**Point defects in crystals that contain silicon: substitution energy and density of states near the Fermi level from calculation**

Using PBE as implemented in CP2K 2026.2, we computed the substitution energy and density of states near the Fermi level of 13 point defects in crystals that contain silicon, and the table shows them side by side.

| crystal | crystal structure | defect | substitution energy (eV) | DOS within 0.4 eV of the Fermi level (states/eV per atom) |
|---|---|---|---|---|
| TiSi2 | Fddd | Al-doped, +1% biaxial strain in the (001) plane, cell of 36 atoms | 0.33 | 0.39 |
| Co4NiSi10 | C2/m | Ir-doped, cell of 30 atoms | -0.04 | 0.30 |
| LaSi2 | I4_1/amd | Hf-doped, cell of 30 atoms | 2.07 | 0.49 |
| TiCoNiSi6 | P3m1 | Cu-doped, cell of 36 atoms | 0.81 | 0.35 |
| CoCuSi4 | R-3m | As-doped, +4.5% biaxial strain in the (0001) plane, cell of 24 atoms | 0.37 | 0.33 |
| NiPtSiGe | Pm | Co-doped, cell of 32 atoms | 0.60 | 0.34 |
| TiTa2WSi4 | Pmm2 | Sc-doped, cell of 32 atoms | -0.09 | 0.48 |
| SiC | Pmm2 | H-doped, +2.4% biaxial strain in the (010) plane, cell of 32 atoms | 2.06 | 0.21 |
| CoIr2Si6 | P-3m1 | As-doped, cell of 36 atoms | 0.80 | 0.36 |
| MoSi2 | I4/mmm | Sb-doped, cell of 27 atoms | 2.76 | 0.17 |
| TiSi | Cmmm | Ta-doped, cell of 32 atoms | 0.61 | 0.61 |
| BaPtSi | P2_13 | Au-doped, cell of 24 atoms | 0.78 | 0.25 |
| Mo3Si | Pm-3n | As-doped, cell of 32 atoms | 1.17 | 0.49 |

Sc-doped TiTa2WSi4 has the lowest substitution energy in the set, -0.09 eV, while that of Sb-doped MoSi2 is the highest, at 2.76 eV. As far as this table goes, density of states near the Fermi level and substitution energy appear unrelated. A mean substitution energy of 0.42 eV for the 4 crystals that contain titanium stands against 1.17 eV for all the others. The defect energies are for neutral defects, with atoms exchanged with the pure elements.